The table below covers 10 crystals that contain magnesium. The band gap and volume per atom in it were calculated with PBE+D3(BJ), using the unnamed code. The mean atomic mass isn't something we calculated. It follows directly from the formula.

| crystal | structure | mean atomic mass (u) | band gap (eV) | volume per atom (Å³) |
|---|---|---|---|---|
| Mg2HgGeO4 | R3m | 48 | 0.00 | 12.5 |
| MgSe2 | I4/mmm | 61 | 0.00 | 20.9 |
| Mg2CuHgO4 | R3m | 47 | 0.00 | 10.6 |
| MgHgH3F | Amm2 | 41 | 0.33 | 11.9 |
| MgSn5O6 | Cm | 59 | 0.76 | 17.3 |
| CaMg2HgO4 | R3m | 44 | 1.31 | 11.7 |
| MgZnH4O4 | C2/m | 16 | 3.04 | 8.1 |
| CaMgCl4 | P-3m1 | 34 | 5.00 | 24.8 |
| MgCl2 | CdI2 type | 32 | 5.54 | 22.2 |
| MgBe3O4 | I-42m | 14 | 5.90 | 7.9 |

Now compare band gap with mean atomic mass: crystals with a larger band gap mostly have a lower mean atomic mass. Not every crystal fits, though. MgSn5O6 has a band gap of 0.76 eV against 0.00 eV for Mg2CuHgO4, but its mean atomic mass, at 59 u, is higher than the 47 u of Mg2CuHgO4. For the band gap, the 4 crystals that contain mercury give a mean of 0.41 eV, and all the others a mean of 3.37 eV. Some of these crystals exist only on paper, and calculations like these cannot tell us which of them can be made.